Calculation of shear modulus and elastic constant C12 for crystals of space group P-43m

The shear modulus and elastic constant C12 of 19 crystals of space group P-43m have been calculated with PET-OMAD-S, using UPET 0.3.1. The results are collected in the following table.

| crystal | shear modulus (GPa) | C12 (GPa) |
|---|---|---|
| Ga3InP4 | 39 | 57.5 |
| Mg4TeSe3 | 11 | 38.2 |
| Al4SbAs3 | 34 | 46.9 |
| Na2Cd3Te4 | 8 | 23.2 |
| In4PN3 | 39 | 90.2 |
| In3BSb4 | 23 | 41.0 |
| GaIn3P4 | 32 | 52.9 |
| In7Au4Sb | 13 | 61.1 |
| Cd3Cu3P4 | 8 | 74.7 |
| Li3VTe4 | 2 | 2.1 |
| SrLi3GaTe4 | 6 | 23.2 |
| Cs4SnTe4 | 5 | 4.7 |
| Li2Zn3Te4 | 16 | 28.2 |
| Rb4TiSe4 | 8 | 7.5 |
| Ga4As3P | 39 | 49.7 |
| Sc3GaN4 | 49 | 127.3 |
| B4SbP3 | 108 | 84.7 |
| ScB3N4 | 132 | 188.0 |
| K4TiSe4 | 9 | 8.2 |

Crystals with a higher shear modulus tend to have a higher elastic constant C12 as well. An exception is found in In3BSb4 and Cd3Cu3P4: the shear modulus of In3BSb4 is higher (23 GPa against 8 GPa), yet its elastic constant C12 is lower (41.0 GPa against 74.7 GPa). The highest shear modulus in the table is found for ScB3N4 (132 GPa), the lowest for Li3VTe4 (2 GPa).